### Maximum gap near the Fermi level and maximum atomic spin moment of point defects in crystals that contain sulfur

This table covers 10 point defects in crystals that contain sulfur. For each one it gives the maximum gap near the Fermi level and maximum atomic spin moment. We calculated these with HSE06+D3(BJ), using VASP. The structures used here come from an earlier relaxation with r2SCAN+D3(BJ).

\begin{tabular}{lrrrr}
\hline
crystal & crystal structure & defect & max. gap near the Fermi level (eV) & max. spin moment of an atom (μB) \\
\hline
SiS2 & CdI2 type & Nb-doped, cell of 27 atoms & 0.9 & 0.62 \\
Ga3Se2S & P3m1 & P-doped, cell of 36 atoms & 1.4 & 0.23 \\
ZrHf4S10 & C2/m & 5\% As & 0.8 & 0.28 \\
SnS2 & CdI2 type & B-doped, cell of 27 atoms & 1.3 & 0.24 \\
WS2 & P6\_3/mmc & Ru-doped, cell of 24 atoms & 0.2 & 0.84 \\
MoS2 & R3m & I-doped, cell of 48 atoms & 0.9 & 0.32 \\
GaS & P6\_3/mmc & Cd-doped, cell of 32 atoms & 1.7 & 0.13 \\
TiS2 & CdI2 type & V-doped, cell of 27 atoms & 0.5 & 1.43 \\
BiS2 & C2/m & I-doped, cell of 36 atoms & 1.3 & 0.38 \\
TiS3 & P2\_1/m & Bi-doped, cell of 32 atoms & 0.3 & 0.33 \\
\hline
\end{tabular}

Crystals with a larger maximum atomic spin moment mostly have a smaller maximum gap near the Fermi level. This is a trend, not a strict rule. I-doped BiS2 and ZrHf4S10 with 5% As go against this trend. The maximum atomic spin moment of I-doped BiS2 is larger (0.38 μB against 0.28 μB). But its maximum gap near the Fermi level is larger (1.3 eV against 0.8 eV).